### Maximum zone-centre phonon frequency without LO shift and lattice parameter a in a set of crystals of space group P2/m that contain selenium

This brief collects calculated values of maximum zone-centre phonon frequency without LO shift and lattice parameter a for 7 crystals of space group P2/m that contain selenium. All calculations were done with PBE+D3(BJ) in the unnamed code.

\begin{tabular}{lrr}
\hline
crystal & max. phonon at Γ, no LO shift (cm⁻¹) & a (Å) \\
\hline
TaSnSe4 & 219 & 5.908 \\
HfPtSe4 & 223 & 5.896 \\
In4Se3S3 & 274 & 6.719 \\
HfSnSe2S2 & 307 & 5.929 \\
ZrPtSe2S2 & 310 & 5.886 \\
HfPtSe2S2 & 318 & 5.891 \\
HfTiSe2S2 & 327 & 5.852 \\
\hline
\end{tabular}

In most cases, a crystal whose maximum zone-centre phonon frequency without LO shift is higher has a smaller lattice parameter a. One exception is In4Se3S3. Its maximum zone-centre phonon frequency without LO shift of 274 cm⁻¹ is higher than the 219 cm⁻¹ of TaSnSe4, but its lattice parameter a, 6.719 Å, is larger than that of TaSnSe4, 5.908 Å.

HfSnSe2S2 and HfPtSe4 likewise depart from the pattern. The maximum zone-centre phonon frequency without LO shift is higher for HfSnSe2S2 (307 cm⁻¹) than for HfPtSe4 (223 cm⁻¹), whereas the lattice parameter a is larger for HfSnSe2S2 (5.929 Å) than for HfPtSe4 (5.896 Å). Among these crystals, In4Se3S3 has the largest lattice parameter a (6.719 Å) and HfTiSe2S2 the smallest (5.852 Å).